A table of density of states near the Fermi level and density for crystals that contain antimony

Here, 13 crystals that contain antimony are listed with their density of states near the Fermi level and density. Each value was computed with optB88-vdW in SIESTA 5.4.2.

| crystal | structure | DOS within 0.2 eV of the Fermi level (states/eV per atom) | density (g/cm³) |
|---|---|---|---|
| B3SbN4 | Imm2 | 0.198 | 3.250 |
| Al4SbN3 | Cm | 0.255 | 3.679 |
| LiMgSb | P4/nmm | 0.182 | 3.832 |
| Cu3SbS4 | I-42m | 0.358 | 4.450 |
| In5Sb4As | R3m | 0.055 | 5.352 |
| ScSb | rock salt | 0.169 | 5.444 |
| In3Sb2N | P3m1 | 0.290 | 5.645 |
| In4SbN3 | P3m1 | 0.207 | 6.179 |
| Zn4SbAs | P4mm | 0.331 | 6.707 |
| TiNiSb | half-Heusler | 1.265 | 7.137 |
| Zn2Ni2SbAs | P4mm | 0.450 | 8.010 |
| Ag4SbAs | P4mm | 0.440 | 8.487 |
| TaBi2SbF2 | P-6m2 | 0.408 | 10.065 |

The columns for density of states near the Fermi level and density show a trend. The density mostly increases as the density of states near the Fermi level increases. One exception can be seen when Al4SbN3 is compared with ScSb. Al4SbN3 has the higher density of states near the Fermi level, 0.255 states/eV per atom against 0.169 states/eV per atom. But its density is lower, 3.679 g/cm³ against 5.444 g/cm³. Cu3SbS4 and In4SbN3 are another exception. Cu3SbS4 has the higher density of states near the Fermi level, with 0.358 states/eV per atom against 0.207 states/eV per atom. Still, its density of 4.450 g/cm³ is lower than the 6.179 g/cm³ of In4SbN3. Among these crystals, the density of states near the Fermi level is highest for TiNiSb, with 1.265 states/eV per atom. It is lowest for In5Sb4As, with 0.055 states/eV per atom.